**Mean nearest-neighbour distance, band gap and density for a set of crystals of space group I-4**

This table holds calculated values for 7 crystals of space group I-4. It gives their mean nearest-neighbour distance, band gap and density. HSE06 in VASP was used.

| crystal | mean nearest-neighbour distance (Å) | band gap (eV) | density (g/cm³) |
|---|---|---|---|
| AlInAg2Se4 | 2.4937 | 1.6 | 5.28 |
| ZnCuAgSiS4 | 2.2424 | 2.4 | 4.16 |
| SnSiO4 | 1.6717 | 5.2 | 3.16 |
| Zn2AlCuTe4 | 2.6151 | 2.0 | 5.38 |
| CdCu2SnS4 | 2.3736 | 1.3 | 4.69 |
| AlGaAu2Se4 | 2.4623 | 0.8 | 6.86 |
| ZnCuAgSnSe4 | 2.5005 | 0.9 | 5.57 |

The band gap ranges from 0.8 eV for AlGaAu2Se4 to 5.2 eV for SnSiO4. The density and the band gap tend to move in opposite directions. A higher density mostly goes with a smaller band gap. Zn2AlCuTe4 is an exception. Its density is higher than that of CdCu2SnS4 (5.38 g/cm³ against 4.69 g/cm³). But its band gap is larger: 2.0 eV against 1.3 eV. Mean band gap of the 3 crystals that contain selenium: 1.1 eV. Mean band gap of the others: 2.7 eV. Some of these crystals exist only on paper. Calculations of this kind do not show which ones can be made.